## Crystals that contain arsenic: volume per atom and formation energy

For 8 crystals that contain arsenic, we calculated the volume per atom and formation energy with PBEsol as implemented in SIESTA. The calculations do not provide the mean atomic mass. It is obtained from the formula of each crystal.

```
crystal       structure  volume per atom (Å³)  formation energy (eV/atom)  mean atomic mass (u)
BaFe2AsP           I4mm                  18.0                     -0.7233                    71
Ca3NbAs2C         P-6m2                  22.4                     -0.3993                    54
SbAs          CsCl type                  23.0                      0.2880                    98
Cs2CuAsCl6        Fm-3m                  25.7                     -1.3721                    62
Al2Ga3Sb3AsP         Cm                  26.0                     -0.2186                    73
Ca2In2SbAs         P4mm                  28.1                     -0.5658                    84
Al2Ga2Bi3As        Fmm2                  29.8                     -0.0190                   112
Bi7As               R3m                  33.7                      0.0277                   192
```

The mean atomic mass mostly increases with the volume per atom, so a larger volume per atom usually means a higher mean atomic mass. Al2Ga3Sb3AsP and SbAs run against this tendency. Al2Ga3Sb3AsP has the larger volume per atom of the two (26.0 Å³ against 23.0 Å³), yet its mean atomic mass is lower (73 u against 98 u). Across the table, the volume per atom spans from 18.0 Å³ for BaFe2AsP up to 33.7 Å³ for Bi7As.